**Change in volume per atom and distance to the site's neighbours for a set of point defects in crystals that contain silver**

Below are the change in volume per atom and distance to the site's neighbours of 14 point defects in crystals that contain silver. The values come from PET-OMat-S calculations done in UPET, not from measurement.

| crystal | crystal structure | defect | change in volume (%) | mean distance to neighbours (Å) |
|---|---|---|---|---|
| Ag4SnBi | F-43m | Si-doped, cell of 24 atoms | −2.2 | 3.38 |
| NaAgSn | P6_3/mmc | In-doped, cell of 36 atoms | 0.1 | 3.18 |
| Mg6InAg | P4/mmm | Li-doped, cell of 32 atoms | −0.7 | 3.14 |
| InAg6Sn | P4/mmm | Hg-doped, cell of 32 atoms | −0.2 | 3.01 |
| ZnAg2 | I4/mmm | Au-doped, cell of 27 atoms | 0.9 | 2.86 |
| Al6Ag | C2/m | Cu-doped, cell of 28 atoms | −1.6 | 2.81 |
| Co2Ag | CdI2 type | 5.56% Au | 2.3 | 2.74 |
| GaFe2AgTe4 | I-42m | Li-doped, cell of 32 atoms | 0.4 | 2.72 |
| Cs3K2AgSb2 | R-3m | Au-doped, cell of 32 atoms | −0.4 | 2.71 |
| AlGaAg2Se4 | I-4 | Sn-doped, cell of 32 atoms | 2.3 | 2.67 |
| Zn2InAgSe4 | Cm | Cd-doped, cell of 32 atoms | −0.2 | 2.66 |
| Ag2O | CdI2 type | Cd-doped, cell of 27 atoms | 0.8 | 2.26 |
| LiTa2AgO6 | R3 | Nb-doped, cell of 40 atoms | 0.2 | 2.03 |
| CuAgO | Cmme | Ni-doped, cell of 24 atoms | −2.0 | 1.87 |

We see no clear connection between the change in volume per atom and the distance to the site's neighbours among these crystals.